### Table: band gap and maximum atomic spin moment for crystals of two elements

Below are 10 crystals of two elements with their band gap and maximum atomic spin moment. The values were calculated with r2SCAN+rVV10, using the unnamed plane-wave code. The crystal structures had been relaxed with rVV10 before these calculations.

\begin{tabular}{lrr}
\hline
crystal & band gap (eV) & max. spin moment of an atom (μB) \\
\hline
CrS2 (CdI2 type) & 0.000 & 2.471 \\
MnCl2 (R-3m) & 3.133 & 4.459 \\
TiCl2 (CdI2 type) & 0.000 & 1.413 \\
CrTe2 (P-3m1) & 0.000 & 3.015 \\
CoCl2 (R-3m) & 1.564 & 2.617 \\
VS2 (CdI2 type) & 0.000 & 1.043 \\
CoCl2 (CdI2 type) & 1.549 & 2.617 \\
VCl2 (CdI2 type) & 2.314 & 2.510 \\
MnCl2 (CdI2 type) & 2.871 & 4.475 \\
NiO (rock salt) & 0.952 & 1.677 \\
\hline
\end{tabular}

The maximum atomic spin moment ranges from 1.043 μB for VS2 to 4.475 μB for MnCl2 (CdI2 type). On the whole, the band gap is larger where the maximum atomic spin moment is larger. Not every pair follows the tendency. CrTe2 has a larger maximum atomic spin moment than VCl2 (3.015 μB against 2.510 μB), yet its band gap of 0.000 eV is smaller than the 2.314 eV of VCl2.